**Crystals of space group P4/mmm that contain tungsten: density of states near the Fermi level and volume per atom**

For each of 11 crystals of space group P4/mmm that contain tungsten, the table shows the density of states near the Fermi level and volume per atom. These figures were computed with PBE, using VASP 6.6.1.

```
crystal,DOS within 0.2 eV of the Fermi level (states/eV per atom),volume per atom (Å³)
Ti2TaRu4W,1.249,15.13
TiW,1.178,16.40
HfW,1.029,18.65
TaWGe2,0.793,17.65
WMoSe6,0.781,30.27
WMoN2,0.764,10.27
TaWSi2,0.680,16.45
NbW,0.662,17.39
WMoS6,0.660,25.66
W3Mo,0.522,15.91
TaWC2,0.409,10.86
```

At one end of the volume per atom column stands WMoSe6 with 30.27 Å³. At the other end stands WMoN2 with 10.27 Å³. No clear trend links the volumes per atom to the densities of states near the Fermi level in these data. Down the group, the volume per atom rises at each step: TaWC2 10.86 Å³, TaWSi2 16.45 Å³, TaWGe2 17.65 Å³. The density of states near the Fermi level alone does not settle the volume per atom. TaWGe2 and WMoSe6 are close in density of states near the Fermi level (0.793 states/eV per atom, 0.781 states/eV per atom) yet differ clearly in volume per atom (17.65 Å³, 30.27 Å³).